Computed with PBE+D3(BJ) (VASP): mean nearest-neighbour distance and minimum direct gap for 10 sheets that contain molybdenum.

\begin{tabular}{lrrr}
\hline
crystal & form & mean nearest-neighbour distance (Å) & minimum direct gap (eV) \\
\hline
MoAsF & 2 layers & 2.32 & 0.982 \\
MoSe2 & parallel, Se over a hollow & 2.53 & 1.482 \\
WMoTe4 & single layer & 2.74 & 1.165 \\
ZrMo2O8 & 3 layers & 1.79 & 3.235 \\
MoTeS & 3 layers & 2.50 & 1.063 \\
Mo3SeS5 & single layer & 2.41 & 1.748 \\
Mo2TeSeS2 & single layer & 2.48 & 1.495 \\
MoTeSe & turned 180°, Se over Mo & 2.60 & 0.861 \\
Ta2Mo2O11 & 2 layers & 1.81 & 2.678 \\
WMo2Se3S3 & single layer & 2.44 & 1.664 \\
\hline
\end{tabular}

The largest minimum direct gap belongs to ZrMo2O8 (3.235 eV) and the smallest to MoTeSe (0.861 eV). The mean nearest-neighbour distance and the minimum direct gap tend to move in opposite directions: larger mean nearest-neighbour distance, smaller minimum direct gap.

MoSe2 and MoAsF go against this: MoSe2 has the larger mean nearest-neighbour distance (2.53 Å vs 2.32 Å), yet its minimum direct gap is larger (1.482 eV vs 0.982 eV). Averaged over the 4 crystals that contain tellurium, the minimum direct gap is 1.146 eV, against 1.965 eV for the rest.